## Calculated density of states near the Fermi level and work function for films with (010) faces

For 13 films with (010) faces we calculated the density of states near the Fermi level and work function with optB86b-vdW in VASP 6.6.1, and the results are gathered in the table below. The geometries were taken from an earlier relaxation with PBEsol.

| crystal | crystal structure | film | DOS within 0.2 eV of the Fermi level (states/eV per atom) | work function (eV) |
|---|---|---|---|---|
| Nb2GeS(010) | Imm2 | 6.9 Å | 0.500 | 4.6 |
| AlFeCo2(010) | – | 8 Å, Al at the surface | 0.960 | 4.8 |
| TaWSi4(010) | Cmmm | 8.0 Å | 0.383 | 4.4 |
| Na3C2O4(010) | – | 8 Å, C at the surface | 0.366 | 3.3 |
| CrMo(010) | Cmmm | 12.8 Å | 0.842 | 4.7 |
| PtIrSiGe(010) | Pmc2_1 | 18.2 Å | 0.189 | 5.0 |
| Na3N2O4(010) | – | 8 Å, N at the surface | 1.042 | 4.3 |
| NaO2(010) | – | 8 Å, O at the surface | 1.136 | 4.9 |
| W3Si5Ge(010) | Fmm2 | 6.8 Å | 0.703 | 4.5 |
| PtGe2(010) | Pnnm | 9.3 Å | 0.612 | 4.8 |
| WMo(010) | Cmmm | 8.9 Å | 0.802 | 5.0 |
| TaWSi3Ge(010) | Amm2 | 9.2 Å | 0.550 | 4.5 |
| NiPdGe2(010) | Pmn2_1 | 11.2 Å | 0.439 | 4.7 |

Averaged over the 3 crystals that contain sodium, the work function is 4.2 eV, compared with 4.7 eV for the rest. We could not find any clear connection between the work function and the density of states near the Fermi level in these crystals.